The table lists Grüneisen parameter and Poisson's ratio for 11 crystals of space group C2/m, calculated with PBEsol in VASP.

<table>
<tr><th>crystal</th><th>Grüneisen parameter at 300 K</th><th>Poisson's ratio</th></tr>
<tr><td>YIn2Cu3O6</td><td>0.339</td><td>0.382</td></tr>
<tr><td>Mg3As2</td><td>1.522</td><td>0.302</td></tr>
<tr><td>CaMg2C3N6</td><td>1.172</td><td>0.369</td></tr>
<tr><td>TiO2</td><td>0.750</td><td>0.351</td></tr>
<tr><td>YTlTeS</td><td>1.587</td><td>0.251</td></tr>
<tr><td>K3LaY2Te6</td><td>1.372</td><td>0.253</td></tr>
<tr><td>NaLi2Y3S6</td><td>1.705</td><td>0.238</td></tr>
<tr><td>Al2GaCu3O6</td><td>1.091</td><td>0.315</td></tr>
<tr><td>Mg3Sb2</td><td>1.511</td><td>0.315</td></tr>
<tr><td>Na2LiCo3O6</td><td>1.742</td><td>0.253</td></tr>
<tr><td>Ga2O3</td><td>0.873</td><td>0.312</td></tr>
</table>

Of all entries, YIn2Cu3O6 has the highest Poisson's ratio (0.382) and NaLi2Y3S6 the lowest Poisson's ratio (0.238). There is a tendency for the Grüneisen parameter to be smaller in crystals whose Poisson's ratio is higher. Compare CaMg2C3N6 with Ga2O3. With 0.369, CaMg2C3N6 has a higher Poisson's ratio than Ga2O3 (0.312), and still its Grüneisen parameter of 1.172 is larger than that of Ga2O3, which is 0.873. The Poisson's ratio hardly differs between Mg3Sb2 and Ga2O3, at 0.315 and 0.312, while the Grüneisen parameter is 1.511 for Mg3Sb2 and 0.873 for Ga2O3.